## Table of minimum direct gaps for crystals that contain silicon

This table collects calculated values of minimum direct gaps for 9 crystals that contain silicon. The calculations used HSE06@PBE as implemented in GPAW 26.7.0. A separate relaxation with r2SCAN supplied the crystal structures. The column of mean atomic masses is taken from the formulas rather than computed.

```
crystal            minimum direct gap (eV)  mean atomic mass (u)
Al2SiO5 (Pnma)                       7.260                 20.26
Ge2SiN4 (P2_1/m)                     4.513                 32.77
SiGeSn2O8 (R3m)                      4.402                 38.84
SiGe3O8 (Cmmm)                       4.284                 31.16
CdSi2SnO6 (C2/c)                     4.188                 38.33
Si6Ge3Sn3N16 (P1)                    4.086                 34.52
Cd2SiGeO6 (R3)                       3.815                 42.15
HgSiH2O4 (Pmc2_1)                    2.319                 36.84
HfSiC2 (R3m)                         2.151                 57.65
```

Of all crystals in the table, Al2SiO5 has the largest minimum direct gap, at 7.260 eV. The smallest minimum direct gap belongs to HfSiC2, at 2.151 eV. On the whole, the crystals with the larger minimum direct gap are those with the lower mean atomic mass. SiGeSn2O8 and Si6Ge3Sn3N16 form an exception. The minimum direct gap of SiGeSn2O8 (4.402 eV) is larger than that of Si6Ge3Sn3N16 (4.086 eV). Even so, the mean atomic mass of SiGeSn2O8 (38.84 u) is higher than that of Si6Ge3Sn3N16 (34.52 u).